Calculations with PBEsol+D3 in GPAW give the minimum direct gaps for the 7 crystals that contain oxygen in the table below. The atomic positions and cell shapes come from an earlier relaxation with PBE. The mean atomic mass column is read off the formula of each crystal and was not calculated.

\begin{tabular}{lrrr}
\hline
crystal & structure & minimum direct gap (eV) & mean atomic mass (u) \\
\hline
GaPO4 & P3\_121 & 4.5 & 27 \\
GaAsO4 & P3\_121 & 3.1 & 35 \\
CuSbSO & R3m & 1.3 & 58 \\
LiBiO3 & R-3c & 0.7 & 53 \\
GaBiO4 & P3\_121 & 1.0 & 57 \\
AlGaIn2O6 & Cm & 1.7 & 42 \\
GaSbO4 & P3\_121 & 2.2 & 43 \\
\hline
\end{tabular}

As a rule of thumb, a higher mean atomic mass goes with a smaller minimum direct gap in this table, with some exceptions. One exception: CuSbSO has a higher mean atomic mass than LiBiO3 (58 u against 53 u), while its minimum direct gap is larger (1.3 eV against 0.7 eV). The minimum direct gap ranges from 0.7 eV for LiBiO3 up to 4.5 eV for GaPO4. Consider the series GaPO4 4.5 eV, GaAsO4 3.1 eV, GaSbO4 2.2 eV, GaBiO4 1.0 eV. Here one element is replaced by the next one down its group, and each time the minimum direct gap decreases.